Using VASP 6.6.1 and revTPSS, we determined the density and effective hole mass of 13 crystals that contain silicon. The table summarizes these results.

\begin{tabular}{lrr}
\hline
crystal & density (g/cm³) & hole mass (mₑ) \\
\hline
Mg4SiSnO8 (P3m1) & 3.9 & 3.19 \\
Hf2SiGeO8 (I-4m2) & 7.2 & 2.68 \\
HfSiO4 (I4\_1/amd) & 6.9 & 2.31 \\
TiSiO4 (Pmmm) & 4.2 & 1.97 \\
Hf2SiGeO8 (Imm2) & 7.6 & 1.68 \\
HfSi2GeO8 (Pmmm) & 6.3 & 1.65 \\
Si3CO8 (C2/m) & 4.0 & 1.44 \\
SiGeSn2O8 (Imm2) & 6.1 & 1.35 \\
SiGe3O8 (P2/m) & 5.6 & 1.28 \\
Si3GeO8 (C2/m) & 4.7 & 1.24 \\
Sr2SiO4 (I4/mmm) & 5.2 & 1.14 \\
Ti2Pt2SiGe (P-4m2) & 9.5 & 0.71 \\
Mg6SiTe2C (Fm-3m) & 3.4 & 0.24 \\
\hline
\end{tabular}

The extremes of the density were 9.5 g/cm³ for Ti2Pt2SiGe and 3.4 g/cm³ for Mg6SiTe2C. The values gave no indication of a clear link between the effective hole mass and the density. Averaged over the 7 crystals that contain germanium, the density was 6.7 g/cm³. The remaining crystals averaged 4.6 g/cm³.